We computed the density of states near the Fermi level, distance to the site's neighbours and change in volume per atom of 12 point defects in crystals that contain nickel at the PBE level in VASP 6.6.1, and the table gathers the values.

| crystal | crystal structure | defect | DOS within 0.4 eV of the Fermi level (states/eV per atom) | mean distance to neighbours (Å) | change in volume (%) |
|---|---|---|---|---|---|
| Ga2FeNi5N2 | I4/mmm | 10% In | 0.55 | 2.442 | 6.24 |
| YNi2B2C | I4/mmm | 10% Mn | 0.30 | 2.038 | 0.19 |
| CoNi2Si6 | Immm | 4.17% Ge | 0.20 | 2.389 | 0.96 |
| GaNi3 | Cu3Au type | Sn-doped, cell of 32 atoms | 0.90 | 2.604 | 1.70 |
| Fe5Ni4Pt | P2/m | 12.5% Cu | 0.78 | 2.581 | 0.49 |
| Al4NiPt | I422 | 12.5% Ag | 0.42 | 2.735 | 1.42 |
| GaNi | CsCl type | In-doped, cell of 32 atoms | 0.47 | 2.638 | 1.77 |
| Ni3S4 | Fd-3m | 8.33% Ga | 0.60 | 2.409 | 2.01 |
| Ni5Te8 | P-3m1 | Zn-doped, cell of 26 atoms | 0.62 | 2.750 | 0.86 |
| Al2CoNi | P2/m | 12.5% Cu | 0.72 | 2.632 | 0.45 |
| Ni3W4 | Fmm2 | 25% Mn | 0.92 | 2.654 | −4.31 |
| NiMoSi | half-Heusler | 25% Co | 1.06 | 2.407 | −0.73 |

At the top end of the distance to the site's neighbours values sits Zn-doped Ni5Te8 with 2.750 Å. At the bottom end is YNi2B2C with 10% Mn with 2.038 Å. Knowing the distance to the site's neighbours of a crystal in this set says little about its density of states near the Fermi level.